Change in volume per atom and gap between filled and empty levels across point defects in crystals that contain oxygen

Here we have 8 point defects in crystals that contain oxygen, and the table gives their change in volume per atom and gap between filled and empty levels as we calculate them with r2SCAN+rVV10 in the unnamed plane-wave code.

| crystal | crystal structure | defect | change in volume (%) | gap between filled and empty levels (eV) |
|---|---|---|---|---|
| Y2Si2O7 | P2_1/m | Ge-doped, cell of 44 atoms | 0.8 | 5.5 |
| Si2N2O | Cmc2_1 | 12.5% Ru | 3.5 | 1.4 |
| Ta2O5 | Pmmn | 25% Cr | −3.8 | 1.0 |
| Bi2SeO2 | I4/mmm | Ga-doped, cell of 25 atoms | −0.9 | 0.9 |
| In2O3 | R3m | Ge-doped, cell of 35 atoms | −1.8 | 0.0 |
| ZnMoO4 | P2/c | Ga-doped, cell of 24 atoms | −1.2 | 0.0 |
| SnPb3O4 | I4mm | Sb-doped, cell of 32 atoms | −2.1 | 0.0 |
| Ba4Zr3O10 | I4/mmm | Br-doped, cell of 34 atoms | 4.2 | 0.0 |

We find no clear link between change in volume per atom and gap between filled and empty levels across this table.